Results for crystals of space group P4mm that contain silicon, formation energy and density of states near the Fermi level

For 7 crystals of space group P4mm that contain silicon, formation energy and density of states near the Fermi level were computed with PBE, using SIESTA, and are collected below. The mean atomic mass follows from the formula alone and is not an output of the runs.

\begin{tabular}{lrrr}
\hline
crystal & mean atomic mass (u) & formation energy (eV/atom) & DOS within 0.2 eV of the Fermi level (states/eV per atom) \\
\hline
W2Si3Ge & 87.43 & -0.1997 & 0.1 \\
NiIrSiGe & 87.91 & -0.3013 & 0.4 \\
SrTaRu2Si2 & 87.81 & -0.3098 & 0.7 \\
YTaCu2Si4 & 63.66 & -0.3638 & 0.3 \\
NiPdSi2 & 55.32 & -0.4217 & 0.3 \\
SrTiRu2Si2 & 65.63 & -0.5105 & 0.7 \\
SrZrRu2Si2 & 72.86 & -0.5742 & 0.8 \\
\hline
\end{tabular}

On the whole, formation energy and density of states near the Fermi level move in opposite directions. Where the formation energy is higher, the density of states near the Fermi level is mostly lower. An exception is SrTaRu2Si2 against NiPdSi2. Its formation energy is higher (−0.3098 eV/atom against −0.4217 eV/atom), yet its density of states near the Fermi level is higher (0.7 states/eV per atom against 0.3 states/eV per atom).

At the top of the range sits SrZrRu2Si2, with a density of states near the Fermi level of 0.8 states/eV per atom. W2Si3Ge is at the bottom with 0.1 states/eV per atom. Those that contain strontium, 3 in number, average a density of states near the Fermi level of 0.7 states/eV per atom. For the other crystals the mean is 0.3 states/eV per atom.